The table below lists the mean nearest-neighbour distance and density of states at the Fermi level of 6 crystals that contain selenium, calculated with LDA in the unnamed code. The mean atomic mass is derived from the formula alone and is included for reference.

```
crystal    structure  mean nearest-neighbour distance (Å)  DOS at the Fermi level (states/eV per atom)  mean atomic mass (u)
Ta2SeO3         P3m1                                2.148                                        1.345                    81
Ta2Te3Se        P3m1                                2.697                                        0.840                   137
NbPtSe2S2       P2/m                                2.447                                        0.710                    85
ScGaTeSe2        R3m                                2.636                                        0.374                    80
GaInTeSe2        R3m                                2.689                                        0.291                    94
GaAsTeSe2        R3m                                2.644                                        0.088                    86
```

Of the crystals listed, Ta2Te3Se has the largest mean nearest-neighbour distance (2.697 Å) and Ta2SeO3 the smallest (2.148 Å). As a rule, though not in every case, the mean nearest-neighbour distance is larger where the mean atomic mass is higher. Ta2SeO3 and ScGaTeSe2 go against this tendency. Ta2SeO3 has the higher mean atomic mass (81 u against 80 u), yet its mean nearest-neighbour distance is smaller (2.148 Å against 2.636 Å). For Ta2SeO3, the mean atomic mass is 81 u and the mean nearest-neighbour distance 2.148 Å. For ScGaTeSe2, the figures are 80 u and 2.636 Å, so a similar mean atomic mass comes with a clearly different mean nearest-neighbour distance.

Calculations of this kind do not show whether all of these crystals can be made, and some of them exist only on paper.